**On the distance to the site's neighbours, change in volume per atom and substitution energy of gallium-doped crystals**

PET-OMat-S calculations in UPET 0.3.1 give the distance to the site's neighbours, change in volume per atom and substitution energy shown below for 11 gallium-doped crystals.

```
crystal	crystal structure	defect	mean distance to neighbours (Å)	change in volume (%)	substitution energy (eV)
SnSiO4	P-42_1m	Ga-doped, cell of 24 atoms	2.01	-2.3	0.65
ZnCdSnO4	Pmma	Ga-doped, cell of 28 atoms	2.09	-1.8	1.25
Ge5Sn	P3m1	Ga-doped, cell of 24 atoms	2.47	-2.3	-0.15
CdPt3	Cu3Au type	Ga-doped, cell of 32 atoms	2.80	-0.9	-0.92
SiGe	Amm2	Ga-doped, −1.2% biaxial strain in the (100) plane, cell of 32 atoms	2.43	0.3	0.22
MnSiN2	Pna2_1	Ga-doped, cell of 32 atoms	1.95	0.9	1.89
Cr2CuSe4	spinel	Ga-doped, cell of 28 atoms	2.45	2.2	-0.79
Si	Ia-3	Ga-doped, cell of 64 atoms	2.44	0.2	0.37
Al2PN	P3m1	Ga-doped, −0.5% biaxial strain in the (0001) plane, cell of 36 atoms	2.13	0.2	1.22
Si2Ge	P3m1	Ga-doped, cell of 24 atoms	2.43	0.9	0.33
LiInSi2O6	C2/c	Ga-doped, cell of 40 atoms	1.84	1.9	4.74
```

Broadly, a crystal with a higher substitution energy has a smaller distance to the site's neighbours. One case against the tendency is Ga-doped Si versus Ga-doped SiGe: substitution energy 0.37 eV against 0.22 eV, but distance to the site's neighbours 2.44 Å against 2.43 Å, so the distance to the site's neighbours of Ga-doped Si is larger. The substitution energy spans from -0.92 eV for Ga-doped CdPt3 to 4.74 eV for Ga-doped LiInSi2O6. Averaged over the 3 crystals that contain oxygen, the substitution energy is 2.21 eV. For the rest it is 0.27 eV.

All defects are neutral. Their energies refer to atoms exchanged with the pure elements.